### Calculated densities of states near the Fermi level for crystals of space group F222

The table lists the densities of states near the Fermi level of 11 crystals of space group F222, calculated with PBE in FLEUR. All calculations used structures previously relaxed with PBEsol. No calculation is involved in the mean atomic mass, which follows from the composition given by the formula.

```json
[
  {"crystal": "TiWSi4", "DOS within 0.2 eV of the Fermi level (states/eV per atom)": 0.33, "mean atomic mass (u)": 57.3},
  {"crystal": "ScNbSi4", "DOS within 0.2 eV of the Fermi level (states/eV per atom)": 0.35, "mean atomic mass (u)": 41.7},
  {"crystal": "ScNbGa4", "DOS within 0.2 eV of the Fermi level (states/eV per atom)": 0.71, "mean atomic mass (u)": 69.5},
  {"crystal": "VSiGe", "DOS within 0.2 eV of the Fermi level (states/eV per atom)": 0.60, "mean atomic mass (u)": 50.6},
  {"crystal": "ScNbGe4", "DOS within 0.2 eV of the Fermi level (states/eV per atom)": 0.35, "mean atomic mass (u)": 71.4},
  {"crystal": "ScNbSn4", "DOS within 0.2 eV of the Fermi level (states/eV per atom)": 0.41, "mean atomic mass (u)": 102.1},
  {"crystal": "HfSiGe", "DOS within 0.2 eV of the Fermi level (states/eV per atom)": 0.31, "mean atomic mass (u)": 93.1},
  {"crystal": "TiNbSi4", "DOS within 0.2 eV of the Fermi level (states/eV per atom)": 0.26, "mean atomic mass (u)": 42.2},
  {"crystal": "ZrTiSi4", "DOS within 0.2 eV of the Fermi level (states/eV per atom)": 0.35, "mean atomic mass (u)": 41.9},
  {"crystal": "TiSiGe", "DOS within 0.2 eV of the Fermi level (states/eV per atom)": 0.36, "mean atomic mass (u)": 49.5},
  {"crystal": "TiVGe4", "DOS within 0.2 eV of the Fermi level (states/eV per atom)": 0.42, "mean atomic mass (u)": 64.9}
]
```

Sorted by density of states near the Fermi level, the crystals show no systematic order in mean atomic mass. The density of states near the Fermi level ranges from 0.26 states/eV per atom for TiNbSi4 to 0.71 states/eV per atom for ScNbGa4.